Computed with r2SCAN+D3(BJ)-ATM (unnamed code): maximum atomic spin moment and gap between filled and empty levels for 12 point defects in crystals that contain tantalum. All structures had been relaxed with r2SCAN before these runs.

<table>
<tr><th>crystal</th><th>crystal structure</th><th>defect</th><th>max. spin moment of an atom (μB)</th><th>gap between filled and empty levels (eV)</th></tr>
<tr><td>Ba2TaBiO6</td><td>R-3</td><td>Ta-on-Ba antisite, cell of 40 atoms</td><td>0.08</td><td>0.00</td></tr>
<tr><td>TaNbO5</td><td>P1</td><td>Ti-doped, cell of 42 atoms</td><td>0.10</td><td>0.00</td></tr>
<tr><td>Ta3NbN4O4</td><td>Cm</td><td>Ta interstitial, cell of 37 atoms</td><td>0.20</td><td>0.26</td></tr>
<tr><td>YScTa2O8</td><td>P2</td><td>6.25% F</td><td>0.27</td><td>0.32</td></tr>
<tr><td>YTaO4</td><td>P2/c</td><td>Sn-doped, cell of 24 atoms</td><td>0.28</td><td>0.00</td></tr>
<tr><td>Y3TaO7</td><td>Cmcm</td><td>Hf-doped, cell of 44 atoms</td><td>0.36</td><td>0.79</td></tr>
<tr><td>TaAlO4</td><td>Pbcn</td><td>W-doped, cell of 48 atoms</td><td>0.42</td><td>0.37</td></tr>
<tr><td>ScTaO4</td><td>P2/c</td><td>Ta-on-Sc antisite, cell of 24 atoms</td><td>0.55</td><td>0.02</td></tr>
<tr><td>TaNbAl2O8</td><td>Pnc2</td><td>Al vacancy (site 2 of 2), cell of 47 atoms</td><td>0.69</td><td>0.24</td></tr>
<tr><td>Ba3SrTa2O9</td><td>P6_3/m</td><td>N-doped, cell of 30 atoms</td><td>0.71</td><td>1.19</td></tr>
<tr><td>Ta3N5</td><td>Cmcm</td><td>Re-doped, cell of 48 atoms</td><td>0.88</td><td>0.38</td></tr>
<tr><td>LuYTa2O8</td><td>C2</td><td>middle pair of N dopants, cell of 24 atoms</td><td>1.28</td><td>0.97</td></tr>
</table>

Crystals with a larger maximum atomic spin moment mostly have a larger gap between filled and empty levels too. The Ta-on-Sc antisite in ScTaO4 and YScTa2O8 with 6.25% F go against this: the Ta-on-Sc antisite in ScTaO4 has the larger maximum atomic spin moment (0.55 μB vs 0.27 μB), yet its gap between filled and empty levels is smaller (0.02 eV vs 0.32 eV). Hf-doped Y3TaO7 and the Al vacancy in TaNbAl2O8 go against the trend too. The maximum atomic spin moment is larger for the Al vacancy in TaNbAl2O8 (0.69 μB against 0.36 μB), but the gap between filled and empty levels of the Al vacancy in TaNbAl2O8 is smaller (0.24 eV against 0.79 eV).